The distance to the site's neighbours and change in volume per atom of point defects in crystals that contain cobalt

The table below lists the distance to the site's neighbours and change in volume per atom of 15 point defects in crystals that contain cobalt, which we calculate with MACE-MPA-0 in MACE.

| crystal | crystal structure | defect | mean distance to neighbours (Å) | change in volume (%) |
|---|---|---|---|---|
| HfCo2Si2 | I4/mmm | Ni-doped, cell of 25 atoms | 2.2618 | 0.12 |
| Co2NiSi6 | P-3m1 | 12.5% Fe | 2.3295 | 0.03 |
| Co2Mo | cubic Laves | Pt-doped, cell of 24 atoms | 2.4476 | 2.54 |
| Co | hcp | 6.25% Fe, −3% biaxial strain in the (0001) plane | 2.4609 | 0.45 |
| CoNiPt2Si2 | R3m | 12.5% Zn | 2.4846 | 0.71 |
| Fe2Co3 | I4/mmm | 10% Zn | 2.5142 | 0.35 |
| VCoSb | half-Heusler | Ta-doped, cell of 24 atoms | 2.5202 | 1.19 |
| CoNi | WC type | Ir-doped, cell of 36 atoms | 2.5357 | 1.19 |
| TiCoNiSi6 | P3m1 | 16.7% Ga | 2.5931 | 2.57 |
| Al2CoIr | P4/mmm | 25% Au | 2.6323 | 4.18 |
| Co3PtSi4 | R3 | Ga-doped, cell of 32 atoms | 2.6604 | 2.31 |
| CoBi3 | Pnma | 4.17% In | 2.7238 | −0.26 |
| CoRu2Sn | Heusler | Ag-doped, cell of 32 atoms | 2.7277 | 1.08 |
| Al6CoCu2Ir3 | Amm2 | 16.7% Ru | 2.7405 | −0.17 |
| CoNiSn4 | P4/mmm | Ag-doped, cell of 24 atoms | 2.8578 | 3.65 |

Al2CoIr with 25% Au has the largest change in volume per atom in the table, 4.18 %, and CoBi3 with 4.17% In has the smallest, −0.26 %. The table shows no clear relation between the distance to the site's neighbours and the change in volume per atom.